**Calculated density of states near the Fermi level, volume per atom and formation energy for crystals of space group P4/mmm that contain tungsten**

We ran LDA calculations in VASP for 10 crystals of space group P4/mmm that contain tungsten. The table shows the resulting density of states near the Fermi level, volume per atom and formation energy. Note the difference: the mean atomic mass is not computed. It is fixed by the formula.

| crystal | DOS within 0.2 eV of the Fermi level (states/eV per atom) | mean atomic mass (u) | volume per atom (Å³) | formation energy (eV/atom) |
|---|---|---|---|---|
| Ta3Al5W2 | 0.567 | 104.54 | 15.6 | -0.0824 |
| AlCo2W | 0.453 | 82.17 | 11.7 | -0.3819 |
| Pt2WMo | 0.840 | 167.49 | 14.8 | -0.2560 |
| TaAl2W | 0.603 | 104.69 | 15.4 | -0.0474 |
| NbAl6W | 0.453 | 54.83 | 15.0 | -0.2846 |
| Nb5Co4W | 1.071 | 88.41 | 14.0 | -0.0607 |
| TaWC2 | 0.389 | 97.20 | 10.5 | -0.2263 |
| Co2AgW | 1.302 | 102.39 | 12.5 | 0.3775 |
| IrW | 0.431 | 188.03 | 14.5 | -0.3024 |
| TiW3 | 0.651 | 149.85 | 15.3 | -0.0751 |

Compare the density of states near the Fermi level and formation energy columns. Mostly, where the density of states near the Fermi level is higher, the formation energy is higher too. Compare AlCo2W (density of states near the Fermi level 0.453 states/eV per atom, formation energy -0.3819 eV/atom) with TaWC2 (density of states near the Fermi level 0.389 states/eV per atom, formation energy -0.2263 eV/atom). AlCo2W has the higher density of states near the Fermi level, yet the lower formation energy.